**Point defects in crystals that contain palladium: change in volume per atom and density of states near the Fermi level**

Calculated with PBEsol in VASP 6.6.1, the change in volume per atom and density of states near the Fermi level of 12 point defects in crystals that contain palladium are summarized in the following table.

```
crystal,crystal structure,defect,change in volume (%),DOS within 0.4 eV of the Fermi level (states/eV per atom)
Ni2Pd,CdI2 type,11.1% Co,-1.32,1.450
PdIr2,I4/mmm,"20% In, −0.8% biaxial strain in the (001) plane",1.89,1.092
FeCo3Pd2,P3m1,25% Cu,-0.06,1.062
PdIr2W,P-6m2,"Ag-doped, +0.75% biaxial strain in the (0001) plane, cell of 36 atoms",0.20,0.706
PdS,NiAs type,"Cl-doped, +2% biaxial strain in the (0001) plane, cell of 36 atoms",0.36,0.596
LiGaPdCl6,P-31c,"Co-doped, cell of 36 atoms",-1.98,0.524
AgAuPd2,P2/m,"Zn-doped, cell of 32 atoms",-0.21,0.516
PdPtTe4,P-3m1,"Br-doped, cell of 24 atoms",-0.12,0.460
PdTeSe,P3m1,11.1% I,0.84,0.436
PdAs2,Pa-3,"Cu-doped, cell of 24 atoms",-0.46,0.290
NiPdSi,P-62m,16.7% Ge,1.16,0.275
Pd6SiGe2,P-6,25% Ga,0.06,0.270
```

Comparing the change in volume per atom with the density of states near the Fermi level across the table reveals no clear trend. Of all entries, PdIr2 with 20% In has the largest change in volume per atom (1.89 %) and Co-doped LiGaPdCl6 the smallest (-1.98 %).